PBE+D3(BJ) calculations in CP2K gave the effective electron mass and band gap listed here for 16 crystals of space group C2/m that contain oxygen. The geometries come from an earlier relaxation with PBEsol.

| crystal | electron mass (mₑ) | band gap (eV) |
|---|---|---|
| Mg2P2O7 | 0.456 | 5.484 |
| Ca2As2O7 | 0.548 | 3.477 |
| Mg2As2O7 | 0.396 | 3.141 |
| LuGaO3 | 0.350 | 2.875 |
| Mg2ZnO3 | 0.297 | 2.694 |
| Zn2Al2GaInO8 | 0.274 | 2.530 |
| AlInO3 | 0.291 | 2.521 |
| Ga2O3 | 0.234 | 2.251 |
| Zn2As2O7 | 0.293 | 1.934 |
| SiGe2SnO8 | 0.248 | 1.716 |
| Cd2As2O7 | 0.272 | 1.652 |
| LiCu7O4 | 3.002 | 0.914 |
| NaCu7O4 | 1.700 | 0.858 |
| TlCu7O4 | 0.160 | 0.489 |
| LiAg7O4 | 1.301 | 0.467 |
| AlGaAg2O4 | 0.253 | 0.344 |

The effective electron mass ranges from 0.160 mₑ for TlCu7O4 to 3.002 mₑ for LiCu7O4. Here effective electron mass and band gap vary without a clear connection. For the 3 crystals that contain copper, the effective electron mass averages 1.621 mₑ. For the others it averages 0.401 mₑ.